# Computed effective hole mass, band gap and mean nearest-neighbour distance of crystals that contain copper

For 15 crystals that contain copper, effective hole mass, band gap and mean nearest-neighbour distance were calculated with r2SCAN in VASP. The table sums up what came out. Unlike the other columns, mean atomic mass follows from the chemical formula alone.

```
crystal,structure,hole mass (mₑ),band gap (eV),mean atomic mass (u),mean nearest-neighbour distance (Å)
AlIn3Cu2Au2Te8,C2,0.1,0.31,120,2.653
CdCu2GeSe2S2,C2,0.3,0.45,67,2.336
CuSi2SnO6,C2/c,1.5,0.50,33,1.704
TiCdCu2Te4,I-42m,0.5,0.51,100,2.627
CuBiNF,P3m1,2.5,0.53,76,2.034
MnCu2GeS4,Pmn2_1,0.5,0.78,48,2.274
GaCuW2O8,C2/c,2.5,0.87,52,1.884
AlGaCu2Te4,I-4,0.2,0.96,92,2.593
RbTiCuN2,P-4m2,1.5,1.02,45,2.203
Al2CuAuSe4,I-4,0.5,1.06,79,2.430
VCu3SeS3,R3m,0.7,1.12,52,2.248
Cu4I3Cl,P-43m,0.6,1.36,84,2.465
NaCaYCu2S4,P-42m,1.6,1.61,45,2.539
CuBSeS,I2_12_12_1,0.7,1.85,46,2.067
BaCaCu4O4,I-4m2,3.7,1.89,50,1.958
```

Sorting by mean nearest-neighbour distance mostly sorts by effective hole mass in reverse: crystals with a larger mean nearest-neighbour distance generally show a smaller effective hole mass. Compare NaCaYCu2S4 with MnCu2GeS4: NaCaYCu2S4 has the larger mean nearest-neighbour distance, 2.539 Å against 2.274 Å, and still its effective hole mass is larger, 1.6 mₑ against 0.5 mₑ. Likewise, CuBiNF has a larger mean nearest-neighbour distance than CuSi2SnO6 (2.034 Å against 1.704 Å), but an effective hole mass that is larger (2.5 mₑ against 1.5 mₑ). Whether all of these crystals can be made is not something these calculations reveal, and some of them have only been described on paper.